Here 8 crystals that contain cadmium appear with their elastic constant C33, elastic constant C44, Young's modulus and elastic constant C12, each computed with MACE-MPA-0 using MACE.

| crystal | structure | C33 (GPa) | C44 (GPa) | Young's modulus (GPa) | C12 (GPa) |
|---|---|---|---|---|---|
| Cd2SiGeO6 | R3 | 231.7 | 28.56 | 146.25 | 131 |
| TiCdB2O6 | R-3 | 138.6 | 41.84 | 154.03 | 109 |
| Zn3CdO4 | P4/mmm | 228.4 | 60.47 | 140.80 | 99 |
| GaCd2Ni3 | P4/mmm | 138.0 | 70.13 | 107.25 | 95 |
| Mg3Zn3Cd2O8 | P3m1 | 179.8 | 27.86 | 90.89 | 81 |
| CaLa2CdAg4 | P4/mmm | 67.7 | 12.10 | 38.80 | 35 |
| Cd2Pb3Te4Se | R-3m | 63.8 | 17.92 | 42.26 | 34 |
| MgCd3Se4 | P3m1 | 69.3 | 12.24 | 37.80 | 34 |

The table shows a tendency for the Young's modulus to increase with the elastic constant C12. Cd2SiGeO6 and TiCdB2O6 go against this tendency: Cd2SiGeO6 has the higher elastic constant C12 (131 GPa against 109 GPa), yet its Young's modulus is lower (146.25 GPa against 154.03 GPa). Of the crystals, 4 contain oxygen. Their mean Young's modulus is 132.99 GPa, compared with 56.53 GPa for the rest.